## Density, minimum optical phonon frequency, volume per atom and maximum zone-centre phonon frequency without LO shift, calculated for crystals of four elements

The table gives density, minimum optical phonon frequency, volume per atom and maximum zone-centre phonon frequency without LO shift for 11 crystals of four elements, calculated with MACE-MPA-0 in MACE.

```
crystal             density (g/cm³)  min. optical phonon at Γ (cm⁻¹)  volume per atom (Å³)  max. phonon at Γ, no LO shift (cm⁻¹)
ScIr6AsP3 (P-6)              13.694                             21.1                  15.1                                 455.1
Co3PtSi2Ge2 (Amm2)            9.262                             78.5                  12.8                                 309.0
Cd2Pb3Te4Se (R-3m)            7.553                             22.9                  31.6                                 129.7
MgInAgSe3 (Cm)                4.713                             33.4                  28.4                                 264.0
BaCaRu2O6 (I-42m)             6.232                           -103.0                  12.7                                 580.9
GaInAu2O4 (C2/m)              9.493                             44.1                  14.0                                 541.0
Li4TiCO6 (C2)                 2.438                            -56.4                  10.4                                1403.8
Al4CoNiPt2 (Pm)               9.490                             76.6                  13.5                                 354.0
ScZn2Al3O8 (R-3m)             4.392                            160.5                  10.4                                 683.1
LuAl2GaO6 (Cm)                5.852                             70.7                  11.2                                 775.8
La2AlFeO6 (I4/m)              6.421                           -109.8                  11.8                                 583.7
```

A higher maximum zone-centre phonon frequency without LO shift tends to go with a smaller volume per atom, with some exceptions. An exception is ScIr6AsP3. Its maximum zone-centre phonon frequency without LO shift, 455.1 cm⁻¹, is higher than that of Co3PtSi2Ge2, 309.0 cm⁻¹, but its volume per atom, 15.1 Å³, is larger than the 12.8 Å³ of Co3PtSi2Ge2. For the 6 crystals that contain oxygen, the volume per atom averages 11.8 Å³. The remaining crystals average 20.3 Å³. Phonon frequencies below zero in the table are imaginary ones. Their presence means the structure does not hold in this form.